For 11 crystals of space group P3m1 that contain molybdenum we tabulate the density, formation energy and volume per atom. These are computed results, obtained with r2SCAN using VASP 6.6.1. Bear in mind that the mean atomic mass is a property of the formula alone and not an output of the calculations.

```
crystal      density (g/cm³)  mean atomic mass (u)  formation energy (eV/atom)  volume per atom (Å³)
Ti3Mo3C2N4             7.003                 42.63                      -0.912                10.107
Zr3Mo3C2N4             7.756                 53.46                      -0.754                11.446
VMoAs2                 7.880                 74.18                      -0.394                15.632
Nb2MoCN2               8.271                 53.63                      -0.723                10.768
Al4Pt2Ru2Mo            8.588                 88.46                      -0.345                17.105
CoCuMo2                9.458                 78.59                       0.363                13.799
TaNbCrMoC2             9.825                 74.30                      -0.303                12.558
Hf3Mo3C2N4            11.155                 75.28                      -0.794                11.207
HfMoN2                11.486                 75.61                      -1.003                10.931
W3MoN4                12.425                 87.94                      -0.172                11.752
WMo                   14.282                139.90                       0.436                16.265
```

The mean atomic mass and the density tend to rise together: a higher mean atomic mass mostly goes with a higher density. One case running against this is Al4Pt2Ru2Mo, whose mean atomic mass (88.46 u) exceeds that of Hf3Mo3C2N4 (75.28 u) while its density (8.588 g/cm³) is lower than that of Hf3Mo3C2N4 (11.155 g/cm³). Although the atoms of Al4Pt2Ru2Mo are heavier, it is less dense than Hf3Mo3C2N4. The reason is that they take up more room: the volume per atom is 17.105 Å³ for Al4Pt2Ru2Mo against 11.207 Å³ for Hf3Mo3C2N4, and density is mean atomic mass divided by volume per atom. For the density, the extremes are WMo (14.282 g/cm³) and Ti3Mo3C2N4 (7.003 g/cm³), the former being the highest and the latter the lowest. Although Al4Pt2Ru2Mo and W3MoN4 are almost matched in mean atomic mass (88.46 u versus 87.94 u), they are well apart in density (8.588 g/cm³ versus 12.425 g/cm³). Down the group, the density climbs steadily: Ti3Mo3C2N4 7.003 g/cm³, Zr3Mo3C2N4 7.756 g/cm³, Hf3Mo3C2N4 11.155 g/cm³.